# Gap between filled and empty levels, maximum shift of a host atom, defect formation energy and outward shift of the neighbours across point defects in crystals that contain tellurium

This brief covers 10 point defects in crystals that contain tellurium. Their gap between filled and empty levels, maximum shift of a host atom, defect formation energy and outward shift of the neighbours, as listed in the table, were calculated with PBE+D3(BJ) in VASP 6.6.1.

```
crystal    crystal structure                                                                   defect  gap between filled and empty levels (eV)  max. shift of a host atom (Å)  defect formation energy (eV)  mean outward shift of neighbours (Å)
GaInTeSe                 R3m     In vacancy, +1% biaxial strain in the (0001) plane, cell of 27 atoms                                     0.000                          0.875                          2.03                                 -0.52
Sb2Te2Se                  Cm                               Te vacancy (site 1 of 4), cell of 29 atoms                                     0.160                          0.466                          1.52                                 -0.18
Sb4Te5S                   P1                               Sb vacancy (site 2 of 4), cell of 29 atoms                                     0.000                          0.202                          1.62                                 -0.09
Sb4Te5Se                R-3m                     Sb vacancy (next to 3 Se and 3 Te), cell of 29 atoms                                     0.000                          0.155                          1.91                                 -0.02
Sb6Te5Se4                 Cm                        Te-on-Se antisite (site 2 of 4), cell of 30 atoms                                     0.118                          0.136                          0.34                                  0.09
WTeS                   P-3m1  Te vacancy, −2.25% biaxial strain in the (0001) plane, cell of 23 atoms                                     0.108                          0.127                          1.67                                 -0.10
WMoTe2S2                P3m1                        Te-on-S antisite (next to 3 Mo), cell of 24 atoms                                     0.383                          0.091                          1.20                                  0.09
WMoTeSe3                P3m1                               Se vacancy (site 3 of 6), cell of 35 atoms                                     0.000                          0.070                          3.31                                  0.00
Mo2TeS3                 P3m1                                S vacancy (site 2 of 3), cell of 23 atoms                                     0.000                          0.064                          3.54                                 -0.01
Bi2SbTe3                P3m1                        Sb-on-Bi antisite (site 2 of 4), cell of 36 atoms                                     0.077                          0.058                          0.26                                 -0.05
```

Of the crystals listed, 3 contain tungsten. Their mean gap between filled and empty levels is 0.164 eV, while that of the others is 0.051 eV. Gap between filled and empty levels and defect formation energy broadly run against each other in this set, with a larger gap between filled and empty levels usually matched by a lower defect formation energy. The Te vacancy in Sb2Te2Se and the Sb-on-Bi antisite in Bi2SbTe3 run against this tendency. The gap between filled and empty levels of the Te vacancy in Sb2Te2Se is larger (0.160 eV against 0.077 eV), yet its defect formation energy is higher (1.52 eV against 0.26 eV).

Each defect is taken to be neutral, and the reference for exchanged atoms is the pure elements.